Calculated substitution energy, maximum gap near the Fermi level, distance to the site's neighbours and change in volume per atom for point defects in crystals that contain aluminium

The substitution energy, maximum gap near the Fermi level, distance to the site's neighbours and change in volume per atom below were calculated for 10 point defects in crystals that contain aluminium with PBE, using Quantum ESPRESSO.

| crystal | crystal structure | defect | substitution energy (eV) | max. gap near the Fermi level (eV) | mean distance to neighbours (Å) | change in volume (%) |
|---|---|---|---|---|---|---|
| AlIn3O6 | R3 | Hg-doped, cell of 40 atoms | 4.61 | 1.198 | 2.3546 | 0.81 |
| ScAl2N3 | P-3m1 | C-doped, cell of 36 atoms | 4.53 | 1.937 | 2.1404 | 0.75 |
| Al2AsP | R3m | Ga-doped, cell of 32 atoms | 0.32 | 1.332 | 2.4661 | 0.05 |
| VAl3O6 | R3 | Cd-doped, cell of 40 atoms | 2.77 | 1.793 | 2.2584 | 1.67 |
| AlBAs2 | R3m | Si-doped, cell of 28 atoms | −0.24 | 0.296 | 2.4809 | 3.34 |
| AlIn5P6 | Pm | S-doped, cell of 24 atoms | 0.10 | 0.548 | 2.6601 | 1.43 |
| Sc3AlN4 | Pm-3m | Si-doped, cell of 32 atoms | 7.93 | 0.607 | 2.4051 | 4.70 |
| MgAl2O4 | R3m | N-doped, cell of 28 atoms | 5.97 | 3.169 | 1.9951 | 0.96 |
| ScAl2InO6 | R3 | W-doped, cell of 40 atoms | 7.19 | 3.231 | 2.1203 | 0.72 |
| AlN | zinc blende | In-doped, cell of 54 atoms | 3.53 | 3.208 | 2.1058 | 1.58 |

Maximum gap near the Fermi level and distance to the site's neighbours mostly run opposite: a larger maximum gap near the Fermi level usually comes with a smaller distance to the site's neighbours. W-doped ScAl2InO6 and N-doped MgAl2O4 are an exception. With 3.231 eV against 3.169 eV, W-doped ScAl2InO6 has the larger maximum gap near the Fermi level, yet its distance to the site's neighbours of 2.1203 Å is larger than the 1.9951 Å of N-doped MgAl2O4. Of all entries, S-doped AlIn5P6 has the largest distance to the site's neighbours (2.6601 Å) and N-doped MgAl2O4 the smallest distance to the site's neighbours (1.9951 Å).